Films that contain silicon: mean nearest-neighbour distance, surface energy, work function and density of states near the Fermi level

Below you'll find mean nearest-neighbour distance, surface energy, work function and density of states near the Fermi level of 8 films that contain silicon, as calculated with LDA in VASP 6.6.1.

| crystal | crystal structure | film | mean nearest-neighbour distance (Å) | surface energy (J/m²) | work function (eV) | DOS within 0.2 eV of the Fermi level (states/eV per atom) |
|---|---|---|---|---|---|---|
| CoSi2(111) | fluorite | 18.3 Å | 2.280 | 1.80 | 5.28 | 0.5 |
| Co2NiSi6(10-10) | P-3m1 | 9.7 Å | 2.264 | 2.25 | 5.19 | 0.4 |
| CoNiSiSn(110) | P4mm | 9.1 Å | 2.302 | 1.05 | 4.79 | 0.7 |
| MnSi(001) | P2_13 | 8.9 Å | 2.292 | 2.78 | 4.60 | 0.8 |
| TiSi(001) | Pnma | 4.9 Å | 2.443 | 2.77 | 4.57 | 1.2 |
| MoSiGe(110) | I4mm | 9.1 Å | 2.542 | 2.25 | 4.51 | 0.5 |
| Hf2Si(101) | I4/mcm | 8.0 Å | 2.671 | 2.49 | 3.74 | 0.7 |
| SrSi2(110) | I4_1/amd | 4.6 Å | 2.579 | 0.82 | 3.23 | 0.3 |

In general, a larger work function goes with a smaller mean nearest-neighbour distance in this table. Compare CoSi2(111) with Co2NiSi6(10-10): CoSi2(111) has the larger work function, 5.28 eV against 5.19 eV, while its mean nearest-neighbour distance of 2.280 Å is larger than the 2.264 Å of Co2NiSi6(10-10).